### Films that contain arsenic compared by band gap, mean nearest-neighbour distance, surface energy and work function

For 6 films that contain arsenic, the band gap, mean nearest-neighbour distance, surface energy and work function were calculated with r2SCAN in VASP, and the results are collected below.

```
crystal,crystal structure,film,band gap (eV),mean nearest-neighbour distance (Å),surface energy (J/m²),work function (eV)
RuAs(001),Pnma,9.5 Å,0.0,2.4456,1.5,5.02
In3As2N(100),I-4m2,6.1 Å,0.0,2.3920,0.7,4.71
BSi2As(110),I-42d,7.2 Å,0.0,2.0397,1.7,4.68
TiRhAs(110),half-Heusler,6.2 Å,0.0,2.4693,1.9,4.11
LiRh2As(110),Heusler,8.3 Å,0.0,2.4960,1.1,4.04
CaAs(10-10),P-62m,18.0 Å,0.0,2.7852,1.0,3.15
```

The largest mean nearest-neighbour distance belongs to CaAs(10-10) (2.7852 Å) and the smallest to BSi2As(110) (2.0397 Å). Crystals with a larger mean nearest-neighbour distance tend to have a smaller work function. Not every pair fits, however. Compared with BSi2As(110), RuAs(001) has the larger mean nearest-neighbour distance, 2.4456 Å against 2.0397 Å, and still its work function of 5.02 eV is larger than the 4.68 eV of BSi2As(110).